The table below gives the density, mean nearest-neighbour distance and minimum direct gap for 10 crystals of two elements. All values were obtained from vdW-DF-cx calculations carried out in VASP.

| crystal | structure | density (g/cm³) | mean nearest-neighbour distance (Å) | minimum direct gap (eV) |
|---|---|---|---|---|
| BN | wurtzite | 3.466 | 1.5652 | 8.254 |
| CO2 | P4_2/mnm | 1.535 | 1.1756 | 6.979 |
| TiO2 | I4_1/amd | 3.870 | 1.9373 | 2.368 |
| CdI2 | R-3m | 5.703 | 2.9918 | 2.081 |
| SiS2 | CdI2 type | 2.835 | 2.3114 | 1.961 |
| AlAs | wurtzite | 3.663 | 2.4640 | 1.774 |
| PbS | P6_3/mmc | 6.274 | 2.8620 | 1.353 |
| CdS | wurtzite | 4.772 | 2.5358 | 1.092 |
| ZnO | wurtzite | 5.657 | 1.9782 | 0.751 |
| Si7Ge | Amm2 | 2.719 | 2.3627 | 0.594 |

Values of the density span the interval between 1.535 g/cm³, found for CO2, and 6.274 g/cm³, found for PbS. In general, the mean nearest-neighbour distance increases with the density, so that a higher density mostly goes along with a larger mean nearest-neighbour distance. Comparing TiO2 and Si7Ge shows a deviation from this behaviour, since TiO2 combines a higher density (3.870 g/cm³ against 2.719 g/cm³) with a mean nearest-neighbour distance that is smaller (1.9373 Å against 2.3627 Å).